Listed here are 10 films with (001) faces with their surface energy and mean nearest-neighbour distance, calculated at the MACE-MPA-0 level using MACE.

```
crystal        crystal structure    film  surface energy (J/m²)  mean nearest-neighbour distance (Å)
Sr5TeSe4(001)               I4/m   9.4 Å                    0.3                               3.1261
LaSe(001)              rock salt  18.3 Å                    0.5                               2.9962
TaW2(001)                   Fmmm  20.3 Å                    3.4                               2.7632
ZrGe(001)                   Pnma  10.8 Å                    1.5                               2.7340
WMo2Si6(001)                Immm   4.8 Å                    2.4                               2.5154
BiS2(001)                   C2/m  22.0 Å                    0.1                               2.4307
CdO(001)               rock salt  11.8 Å                    0.5                               2.3826
CrP(001)                    Pnma   5.9 Å                    1.9                               2.3191
NiSi(001)                   Pnma  14.0 Å                    1.9                               2.2856
TiWO4(001)                  P2/c   4.9 Å                    0.8                               1.8835
```

At 3.1261 Å, the mean nearest-neighbour distance of Sr5TeSe4(001) is the largest in the set. The smallest mean nearest-neighbour distance belongs to TiWO4(001), with 1.8835 Å. Across this set, the surface energy gives no reliable indication of the mean nearest-neighbour distance.